The volume per atom and lattice parameter c of crystals of space group Pnnm that contain sulfur from calculation

Listed in the table are the volume per atom and lattice parameter c of 7 crystals of space group Pnnm that contain sulfur, computed with PBEsol using the GPAW code.

<table>
<tr><th>crystal</th><th>volume per atom (Å³)</th><th>c (Å)</th></tr>
<tr><td>MnS2</td><td>13.5</td><td>3.1935</td></tr>
<tr><td>TaS2</td><td>19.0</td><td>3.2993</td></tr>
<tr><td>FeS2</td><td>13.1</td><td>3.3553</td></tr>
<tr><td>LiAgS2</td><td>18.0</td><td>3.5480</td></tr>
<tr><td>RuS2</td><td>15.0</td><td>3.5601</td></tr>
<tr><td>IrS2</td><td>16.2</td><td>3.6250</td></tr>
<tr><td>PtS2</td><td>17.6</td><td>3.6814</td></tr>
</table>

The volume per atom is largest for TaS2 (19.0 Å³) and smallest for FeS2 (13.1 Å³). The volume per atom and the lattice parameter c seem to vary independently in this set of crystals, with no clear pattern linking them.